**Calculated longitudinal speed of sound, lattice parameter a, minimum optical phonon frequency and elastic constant C44 of crystals with the half-Heusler structure**

Here are the calculated longitudinal speed of sound, lattice parameter a, minimum optical phonon frequency and elastic constant C44 of 8 crystals with the half-Heusler structure. Method: PBEsol, run in VASP.

| crystal | longitudinal speed of sound (km/s) | a (Å) | min. optical phonon at Γ (cm⁻¹) | C44 (GPa) |
|---|---|---|---|---|
| LiGaSi | 6.0 | 5.8407 | 278 | 57 |
| LiHgAs | 3.4 | 6.2714 | 116 | 30 |
| TaIrSi | 5.2 | 5.8980 | 202 | 111 |
| TiIrAs | 5.2 | 5.8750 | 205 | 82 |
| AlCoCu | 5.0 | 5.4652 | 212 | 13 |
| TaIrSn | 4.7 | 6.1662 | 161 | 87 |
| TaIrGe | 4.8 | 5.9627 | 181 | 101 |
| TiRhAs | 5.8 | 5.8244 | 221 | 76 |

A higher minimum optical phonon frequency tends to go with a higher longitudinal speed of sound. Not all crystals follow this. AlCoCu has a higher minimum optical phonon frequency than TaIrSi, 212 cm⁻¹ against 202 cm⁻¹. Its longitudinal speed of sound, 5.0 km/s, is still lower than the 5.2 km/s of TaIrSi.